**A survey of mean nearest-neighbour distance, elastic constant C12 and elastic constant C13 in crystals that contain chlorine**

What follows is a table of 6 crystals that contain chlorine, each given with its mean nearest-neighbour distance, elastic constant C12 and elastic constant C13. None of these figures was measured: they come from calculations with r2SCAN+rVV10, carried out in the unnamed plane-wave code.

```
crystal            mean nearest-neighbour distance (Å)  C12 (GPa)  C13 (GPa)
ZnCl2 (R-3m)                                     2.454      33.36          9
CoCl2 (R-3m)                                     2.428      30.24         10
NiCl2 (R-3m)                                     2.389      29.72         10
MnCl2 (R-3m)                                     2.528      22.28         10
PbCl2 (P3m1)                                     2.910      20.35         16
Cs2TiBr3Cl3 (R3m)                                2.701       9.86          8
```

- The table points to an inverse tendency: the mean nearest-neighbour distance mostly declines as the elastic constant C12 grows.
- The tendency does not hold everywhere. For ZnCl2, the elastic constant C12 is 33.36 GPa, above the 29.72 GPa of NiCl2, but the mean nearest-neighbour distance of ZnCl2, 2.454 Å, is larger than that of NiCl2, 2.389 Å.
- The largest mean nearest-neighbour distance in the table belongs to PbCl2 (2.910 Å), the smallest to NiCl2 (2.389 Å).